## Computed density and volume per atom for crystals that contain lithium

For 13 crystals that contain lithium, we calculated the density and volume per atom with PET-OMat-S in UPET, and the results are collected in the table below. Only the mean atomic mass is derived from the formula, not from the calculations.

```
crystal          structure  density (g/cm³)  mean atomic mass (u)  volume per atom (Å³)
CsLiMoS4             F-43m            2.098                  52.0                41.160
LiGaTe2              I-42d            4.476                  83.0                30.781
LiSbTe2             P4/mmm            5.581                  96.0                28.558
Li4Al2Ga2Te5Se3         P1            4.071                  68.5                27.945
K2LiVS4               Fddd            2.045                  33.0                26.826
LiSbSe2               Pmmn            5.048                  71.7                23.574
BaLiB3S6                Cc            2.381                  33.6                23.397
LiAg              I4_1/amd            5.791                  57.4                16.461
LiScAs2O7               C2            3.653                  28.5                12.965
Li2TaNbO6            Fm-3m            5.077                  38.4                12.551
LiC               I4_1/acd            1.329                   9.5                11.838
LiNbO3                R-3c            4.438                  29.6                11.062
LiO2                  Pnnm            2.356                  13.0                 9.150
```

Across the table, density and mean atomic mass broadly rise together. One departure from this trend involves LiNbO3 and CsLiMoS4: although the density of LiNbO3 is higher (4.438 g/cm³ versus 2.098 g/cm³), its mean atomic mass, 29.6 u, is lower than that of CsLiMoS4, 52.0 u.

The lower density of CsLiMoS4 compared with LiNbO3, despite its heavier atoms, follows from its volume per atom of 41.160 Å³ against 11.062 Å³. As density equals mean atomic mass divided by volume per atom, the larger volume accounts for the difference. Of all entries, LiAg has the highest density (5.791 g/cm³) and LiC the lowest (1.329 g/cm³). It should be kept in mind that calculations of this kind say nothing about whether all of these crystals can be made. Several exist only on paper.